# Crystals of space group R-3 that contain arsenic and their calculated volume per atom, density and lattice parameter c

For 6 crystals of space group R-3 that contain arsenic, the volume per atom, density and lattice parameter c given below were calculated at the PET-OMAD-S level using UPET 0.3.1. The mean atomic mass requires no calculation beyond the formula and is given for reference.

| crystal | volume per atom (Å³) | density (g/cm³) | c (Å) | mean atomic mass (u) |
|---|---|---|---|---|
| PdPt3As8 | 17.93 | 9.97 | 10.377 | 108 |
| Pd3PtAs8 | 17.94 | 8.59 | 10.378 | 93 |
| LiAsF6 | 12.27 | 3.31 | 13.242 | 24 |
| Li2TaAsO6 | 9.71 | 6.25 | 13.299 | 37 |
| LiAsO3 | 9.78 | 4.41 | 14.253 | 26 |
| NaAsF6 | 14.95 | 2.94 | 14.325 | 26 |

Of all entries, the lattice parameter c is largest for NaAsF6, at 14.325 Å, and smallest for PdPt3As8, at 10.377 Å. A larger lattice parameter c is, for the most part, accompanied by a lower density.

The tendency does not hold for Li2TaAsO6 compared with LiAsF6. Although the lattice parameter c of Li2TaAsO6 is larger, 13.299 Å as opposed to 13.242 Å, its density of 6.25 g/cm³ is higher than the 3.31 g/cm³ of LiAsF6. With lattice parameter c values of 13.242 Å and 13.299 Å, LiAsF6 and Li2TaAsO6 are close in this respect. Their density, however, is 3.31 g/cm³ and 6.25 g/cm³ respectively.